### Calculated densities of crystals of three elements

The table below contains 14 crystals of three elements, together with their densities as calculated in CP2K with LDA. Unlike the other columns, the mean atomic mass is not calculated but taken from the formula.

| crystal | structure | mean atomic mass (u) | density (g/cm³) |
|---|---|---|---|
| Al4AsP3 | Pmm2 | 34 | 2.785 |
| Ca2AsCl | P3m1 | 48 | 2.806 |
| Al2Ga3P5 | R3m | 42 | 3.499 |
| MgIn2S4 | spinel | 55 | 4.130 |
| GaCuS2 | R-3m | 49 | 4.412 |
| Ga3InP4 | R3m | 56 | 4.433 |
| ScB2As3 | P-3m1 | 49 | 5.273 |
| Ga4SbAs3 | P3m1 | 78 | 5.503 |
| GeSn3O8 | Immm | 46 | 6.969 |
| AlMo3C2 | P6_3/mmc | 56 | 7.801 |
| CaHg2P2 | I4/mmm | 101 | 7.842 |
| TiInCu2 | Heusler | 72 | 8.435 |
| TiNiCu6 | Pmm2 | 61 | 8.826 |
| CoNiSn2 | P4/mmm | 89 | 9.967 |

Of all crystals listed, CoNiSn2 has the highest density (9.967 g/cm³), while Al4AsP3 has the lowest (2.785 g/cm³). The table shows a tendency for the mean atomic mass to be higher in crystals whose density is higher. One exception concerns GeSn3O8 and MgIn2S4. The density is higher for GeSn3O8 (6.969 g/cm³) than for MgIn2S4 (4.130 g/cm³), while the mean atomic mass of GeSn3O8, at 46 u, is lower than that of MgIn2S4, at 55 u. The lower density of MgIn2S4 compared with GeSn3O8 arises because its atoms occupy more room (21.954 Å³ against 11.055 Å³ per atom). This outweighs their greater mass.